## Table of elastic constant C11, volume per atom, elastic constant C44 and elastic constant C12 for crystals with the Heusler structure

7 crystals with the Heusler structure with their elastic constant C11, volume per atom, elastic constant C44 and elastic constant C12, calculated with PBE in SIESTA.

```
crystal  C11 (GPa)  volume per atom (Å³)  C44 (GPa)  C12 (GPa)
NaGa2Cd       38.4                 21.28      22.55      39.38
Li2LaGa       69.1                 20.68      22.27      21.96
Li2LaAl       69.7                 21.56      29.98      25.76
Li2LaIn       73.5                 23.01      31.63      24.24
ZrCdCu2      167.6                 16.32      81.09      98.35
TaAgRu2      261.0                 15.73     126.73     217.68
NbAlRu2      395.6                 14.87     114.62     145.16
```

Volume per atom tends to fall as elastic constant C12 rises in this table. Against the trend, Li2LaAl has a higher elastic constant C12 than Li2LaGa, 25.76 GPa against 21.96 GPa, while its volume per atom of 21.56 Å³ is larger than the 20.68 Å³ of Li2LaGa. Li2LaAl 21.56 Å³, Li2LaGa 20.68 Å³, Li2LaIn 23.01 Å³: only one element changes, down a group, and volume per atom does not move one way only.